Listed below are the density and formation energy of 11 crystals of space group P3m1. The numbers come from calculations with PBE+D3(BJ) as the method and GPAW as the code.

\begin{tabular}{lrr}
\hline
crystal & density (g/cm³) & formation energy (eV/atom) \\
\hline
ReTeSe & 10.27 & 0.064 \\
Pd3TeSe5 & 7.77 & -0.302 \\
BiPTe & 7.58 & 0.062 \\
TiWTe2Se2 & 7.94 & -0.540 \\
Mo2Te3Se & 7.93 & -0.368 \\
Ga4Cu4Se5S3 & 5.06 & -0.237 \\
ZnHgAsI & 6.63 & -0.238 \\
GeSeS & 4.90 & -0.251 \\
GeSn3SeS7 & 4.61 & -0.458 \\
ReMoSe3S & 8.09 & -0.463 \\
TaNb3Se8 & 7.29 & -0.853 \\
\hline
\end{tabular}

Sorting by formation energy does not put the density values into any recognisable order. Averaged over the 4 crystals that contain sulfur, the density is 5.67 g/cm³, and over the remaining ones it is 7.92 g/cm³.